## A table of volume per atom, density and reflectance at 589 nm for crystals that contain sulfur

For 13 crystals that contain sulfur, the volume per atom, density and reflectance at 589 nm were computed with PBEsol. The program used was GPAW. The table summarises the results.

<table>
<tr><th>crystal</th><th>volume per atom (Å³)</th><th>density (g/cm³)</th><th>reflectance at 589 nm (%)</th></tr>
<tr><td>Mg3ZnSe2S2 (Cmm2)</td><td>23.366</td><td>3.2</td><td>19</td></tr>
<tr><td>CuCSN (P6_3mc)</td><td>16.707</td><td>3.0</td><td>20</td></tr>
<tr><td>AlGaTeS2 (Imm2)</td><td>25.183</td><td>3.8</td><td>27</td></tr>
<tr><td>KHS (Pmc2_1)</td><td>30.102</td><td>1.3</td><td>6</td></tr>
<tr><td>CuBSeS (I2_12_12_1)</td><td>15.153</td><td>5.1</td><td>33</td></tr>
<tr><td>ZnS (rock salt)</td><td>15.784</td><td>5.1</td><td>31</td></tr>
<tr><td>GaInAg2S4 (I-42m)</td><td>22.456</td><td>4.9</td><td>24</td></tr>
<tr><td>Ba3P2S8 (P-3m1)</td><td>24.772</td><td>3.8</td><td>22</td></tr>
<tr><td>CuSiAsS (R3m)</td><td>18.868</td><td>4.4</td><td>36</td></tr>
<tr><td>GaInAu2S4 (I-42m)</td><td>22.415</td><td>6.5</td><td>26</td></tr>
<tr><td>YCuS2 (P-4m2)</td><td>22.471</td><td>4.0</td><td>33</td></tr>
<tr><td>Mg2InAgS4 (I-42m)</td><td>23.138</td><td>3.6</td><td>21</td></tr>
<tr><td>Mg4GaInAg2S8 (Amm2)</td><td>22.493</td><td>3.5</td><td>22</td></tr>
</table>

There is a general tendency for the density to be higher where the reflectance at 589 nm is higher. The trend does not hold for CuSiAsS and GaInAu2S4. Although the reflectance at 589 nm of CuSiAsS is higher (36 % compared with 26 %), its density of 4.4 g/cm³ is lower than the 6.5 g/cm³ of GaInAu2S4. Among these crystals, the reflectance at 589 nm is highest for CuSiAsS and lowest for KHS, with values of 36 % and 6 % respectively. Averaged over the 4 crystals that contain copper, the reflectance at 589 nm comes to 30 %, compared with 22 % for the others.